# Computed density, volume per atom and formation energy in crystals of space group P6_3/mmc that contain sulfur

For 7 crystals of space group P6_3/mmc that contain sulfur, the density, volume per atom and formation energy were calculated with PET-MAD-S 1.6 in UPET, and the results are collected in the table. The mean atomic mass follows from the formula alone and does not come from the calculations.

```
crystal	density (g/cm³)	volume per atom (Å³)	mean atomic mass (u)	formation energy (eV/atom)
Hf2SN2	9.76	14.2	83.4	-2.0284
Zr2CS	6.05	15.5	56.6	-1.5953
Hf2CS	11.21	14.9	100.3	-1.5282
Ti2CS	4.65	12.5	35.0	-1.4729
Zr2As2S	5.45	22.2	72.9	-1.0811
Nb2CS	6.83	14.0	57.5	-0.9893
CuS	4.73	16.8	47.8	-0.2985
```

The volume per atom ranges from 12.5 Å³ for Ti2CS to 22.2 Å³ for Zr2As2S. Knowing the volume per atom of a crystal in this table says little about its formation energy.